## Outward shift of the neighbours, maximum shift of a host atom and defect formation energy for a set of point defects in crystals that contain aluminium

Listed below are 9 point defects in crystals that contain aluminium with their outward shift of the neighbours, maximum shift of a host atom and defect formation energy. These are calculated values, obtained with MACE-MPA-0+D3(BJ) in MACE.

```
crystal       crystal structure                                                                       defect  mean outward shift of neighbours (Å)  max. shift of a host atom (Å)  defect formation energy (eV)
Al2PN                       R3m                                                  P vacancy, cell of 51 atoms                                -0.236                          0.377                          1.68
Al3In2Sb3As2                 Cm                           As-on-In antisite (next to 4 Sb), cell of 30 atoms                                -0.063                          0.171                          0.88
AlInAsP                     R3m                                          As-on-In antisite, cell of 28 atoms                                -0.056                          0.106                          1.11
Al2Ru                    I4/mmm                                                 Ru vacancy, cell of 26 atoms                                -0.031                          0.072                          0.93
Al2Se3                       Cc                                   Se vacancy (site 2 of 3), cell of 29 atoms                                -0.013                          1.249                          2.19
ScAlIn2O6                 P-6m2                                                 Sc vacancy, cell of 39 atoms                                 0.047                          0.121                         12.41
Al2In2BAs5                   Cm                            As-on-Al antisite (site 2 of 2), cell of 30 atoms                                 0.076                          0.200                          1.61
Mg2Al3GaO8                   Cm                                   Mg vacancy (site 2 of 2), cell of 27 atoms                                 0.096                          0.135                          7.86
Al3BN4                    P-42m  Al-on-B antisite, +2.4% biaxial strain in the (001) plane, cell of 32 atoms                                 0.229                          0.229                         -1.96
```

The outward shift of the neighbours is largest for the Al-on-B antisite in Al3BN4 and smallest for the P vacancy in Al2PN, at 0.229 Å and -0.236 Å. I see no clear relation between the outward shift of the neighbours and the defect formation energy in this table.

I have treated the defects as neutral, and the energies are stated relative to the pure elements, with which atoms are exchanged.